### Crystals that contain oxygen: mean nearest-neighbour distance and density

The mean nearest-neighbour distance and density given here for 13 crystals that contain oxygen are computed values. They come from SevenNet-0 calculations carried out with SevenNet 0.13.0. Unlike the other columns, the mean atomic mass is not computed. It is fixed by the composition.

| crystal | mean atomic mass (u) | mean nearest-neighbour distance (Å) | density (g/cm³) |
|---|---|---|---|
| Hf2N2O (P-3m1) | 80.2 | 2.16 | 11.11 |
| LaLuO3 (P-3m1) | 72.4 | 2.33 | 8.29 |
| Ba2LaTaO6 (C2/m) | 69.1 | 2.20 | 6.91 |
| TaCdO3 (cubic perovskite) | 68.3 | 2.18 | 8.73 |
| Hf3SiO8 (P2/m) | 57.6 | 1.96 | 8.35 |
| Lu2ScAlO6 (I4/m) | 51.8 | 1.97 | 7.76 |
| Ba2TiVO6 (P4/mmm) | 46.9 | 2.16 | 5.99 |
| MgIn2Cd2SiO8 (Cm) | 45.3 | 1.98 | 5.72 |
| InGaZnO4 (Imma) | 44.8 | 2.05 | 6.17 |
| TiNbO4 (I-4m2) | 34.1 | 2.01 | 4.47 |
| ZrTiO4 (I4_1/a) | 33.8 | 1.91 | 5.09 |
| MgZrO3 (R3c) | 32.7 | 2.07 | 4.55 |
| CaO2 (I4/mmm) | 24.0 | 1.83 | 3.19 |

The mean nearest-neighbour distance of LaLuO3 is the largest in this set, at 2.33 Å. At the other end, CaO2 has a mean nearest-neighbour distance of 1.83 Å. Sorting by mean nearest-neighbour distance roughly sorts the crystals by mean atomic mass as well. Where the mean nearest-neighbour distance is larger, the mean atomic mass is usually higher. The trend does not hold for MgZrO3 and Hf3SiO8. MgZrO3 has a larger mean nearest-neighbour distance than Hf3SiO8 (2.07 Å and 1.96 Å). Its mean atomic mass of 32.7 u is still lower than the 57.6 u of Hf3SiO8.